**Data on minimum optical phonon frequency and mean nearest-neighbour distance for crystals that contain niobium**

Using MACE 0.3.16 with MACE-MPA-0, we calculated the minimum optical phonon frequency and mean nearest-neighbour distance of 11 crystals that contain niobium, and the results are collected in the table.

| crystal | structure | min. optical phonon at Γ (cm⁻¹) | mean nearest-neighbour distance (Å) |
|---|---|---|---|
| Nb2FeRu | P4/mmm | 101 | 2.69 |
| HfNbSi2 | Pmmn | -50 | 2.63 |
| NbGe2Sn | P-4m2 | 21 | 2.59 |
| Nb5Co11 | P4mm | 72 | 2.58 |
| Hf5NbN6 | P-3m1 | 62 | 2.25 |
| Ta2Nb3C5 | C2/m | 106 | 2.23 |
| HfTaNb4N6 | P3m1 | 66 | 2.23 |
| SrCaNb2O6 | I-42m | -108 | 2.15 |
| Nb4VN5 | I4/mmm | -77 | 2.14 |
| NbC | P6_3/mmc | 155 | 2.13 |
| NbV5C3N3 | P3m1 | 72 | 2.07 |

Among all entries, Nb2FeRu shows the largest mean nearest-neighbour distance (2.69 Å) and NbV5C3N3 the smallest (2.07 Å). Sorted by mean nearest-neighbour distance, the crystals fall in no recognizable order of minimum optical phonon frequency.

In this table, a negative frequency stands for an imaginary one. Any such value shows the structure to be unstable as given.